# Point defects in crystals that contain titanium: distance to the site's neighbours and density of states near the Fermi level

This table holds distance to the site's neighbours and density of states near the Fermi level of 14 point defects in crystals that contain titanium. Each value is a PBEsol result from the unnamed code.

```json
[
  {"crystal": "Ti", "crystal structure": "hcp", "defect": "2.08% Ga", "mean distance to neighbours (Å)": 2.832, "DOS within 0.4 eV of the Fermi level (states/eV per atom)": 1.2},
  {"crystal": "TiAu2", "crystal structure": "I4/mmm", "defect": "Mn-doped, cell of 27 atoms", "mean distance to neighbours (Å)": 2.806, "DOS within 0.4 eV of the Fermi level (states/eV per atom)": 0.6},
  {"crystal": "TiCdNi", "crystal structure": "P-62m", "defect": "11.1% Au", "mean distance to neighbours (Å)": 2.803, "DOS within 0.4 eV of the Fermi level (states/eV per atom)": 0.9},
  {"crystal": "TiAl", "crystal structure": "P4/mmm", "defect": "Si-doped, cell of 32 atoms", "mean distance to neighbours (Å)": 2.771, "DOS within 0.4 eV of the Fermi level (states/eV per atom)": 0.8},
  {"crystal": "Ti5Se4", "crystal structure": "I4/m", "defect": "Hf-doped, cell of 27 atoms", "mean distance to neighbours (Å)": 2.705, "DOS within 0.4 eV of the Fermi level (states/eV per atom)": 0.7},
  {"crystal": "TiNiSi2", "crystal structure": "Pmmm", "defect": "25% Ta, +1.5% biaxial strain in the (010) plane", "mean distance to neighbours (Å)": 2.658, "DOS within 0.4 eV of the Fermi level (states/eV per atom)": 0.5},
  {"crystal": "ZrTi3Si4", "crystal structure": "Pm", "defect": "12.5% Al", "mean distance to neighbours (Å)": 2.654, "DOS within 0.4 eV of the Fermi level (states/eV per atom)": 0.4},
  {"crystal": "TiB", "crystal structure": "Pnma", "defect": "Hf-doped, cell of 32 atoms", "mean distance to neighbours (Å)": 2.419, "DOS within 0.4 eV of the Fermi level (states/eV per atom)": 0.5},
  {"crystal": "TiB2", "crystal structure": "P6/mmm", "defect": "V-doped, cell of 24 atoms", "mean distance to neighbours (Å)": 2.339, "DOS within 0.4 eV of the Fermi level (states/eV per atom)": 0.2},
  {"crystal": "TiC", "crystal structure": "rock salt", "defect": "Cl-doped, cell of 54 atoms", "mean distance to neighbours (Å)": 2.335, "DOS within 0.4 eV of the Fermi level (states/eV per atom)": 0.2},
  {"crystal": "Ti7C3N4", "crystal structure": "R3m", "defect": "4.76% Zr", "mean distance to neighbours (Å)": 2.208, "DOS within 0.4 eV of the Fermi level (states/eV per atom)": 0.3},
  {"crystal": "TiNb2N3", "crystal structure": "Cmcm", "defect": "25% Hf", "mean distance to neighbours (Å)": 2.208, "DOS within 0.4 eV of the Fermi level (states/eV per atom)": 0.4},
  {"crystal": "TiN", "crystal structure": "rock salt", "defect": "O-doped, cell of 32 atoms", "mean distance to neighbours (Å)": 2.200, "DOS within 0.4 eV of the Fermi level (states/eV per atom)": 0.4},
  {"crystal": "TiIrO4", "crystal structure": "Cmmm", "defect": "3.12% N", "mean distance to neighbours (Å)": 1.953, "DOS within 0.4 eV of the Fermi level (states/eV per atom)": 0.4}
]
```

Sorting by density of states near the Fermi level brings out a trend. A higher density of states near the Fermi level generally means a larger distance to the site's neighbours. Against the trend, O-doped TiN has a higher density of states near the Fermi level than V-doped TiB2, 0.4 states/eV per atom against 0.2 states/eV per atom, and a distance to the site's neighbours that is smaller, 2.200 Å against 2.339 Å.